# Computed surface energy, ionisation energy and minimum direct gap of films with (010) faces

For 16 films with (010) faces, the surface energy, ionisation energy and minimum direct gap were calculated with r2SCAN, using VASP 6.6.1, and are given in the following table.

| crystal | crystal structure | film | surface energy (J/m²) | ionisation energy (eV) | minimum direct gap (eV) |
|---|---|---|---|---|---|
| HfSnO4(010) | P2_1/c | 4.8 Å | 1.5 | 8.1 | 2.94 |
| GeSnO4(010) | Cmmm | 13.3 Å | 1.3 | 7.7 | 1.64 |
| PbO2(010) | Pbcn | 5.9 Å | 1.0 | 7.7 | 0.81 |
| MgHf2O5(010) | Cmcm | 10.3 Å | 1.9 | 7.4 | 4.03 |
| TiSiO4(010) | Pmc2_1 | 15.3 Å | 1.4 | 6.8 | 3.54 |
| SiGeSnN4(010) | P2_1/m | 4.7 Å | 2.2 | 6.0 | 0.33 |
| GaAlN2(010) | Cm | 4.7 Å | 2.3 | 5.6 | 2.03 |
| ZnCdTe2(010) | Cm | 6.6 Å | 0.3 | 5.5 | 2.05 |
| AlB2N3(010) | Cc | 8.0 Å | 2.4 | 5.5 | 3.09 |
| Ga3In2As5(010) | Cm | 6.2 Å | 0.7 | 5.2 | 0.91 |
| AgSbSe(010) | Pnma | 6.4 Å | 0.3 | 5.1 | 1.00 |
| AlIn2Sb2As(010) | Imm2 | 6.6 Å | 0.5 | 5.0 | 0.87 |
| AlGaIn4N6(010) | Cm | 5.1 Å | 1.7 | 4.9 | 0.55 |
| CaH2(010) | Pnma | 5.4 Å | 0.7 | 4.7 | 3.96 |
| SrCaZn4P4(010) | C2/m | 4.0 Å | 0.7 | 4.4 | 1.98 |
| ScTaO4(010) | P-1 | 5.1 Å | 2.0 | 4.0 | 3.10 |

For the crystals in the table, the surface energy does not follow the minimum direct gap in any evident way. With respect to the minimum direct gap, the extremes are MgHf2O5(010) at 4.03 eV and SiGeSnN4(010) at 0.33 eV.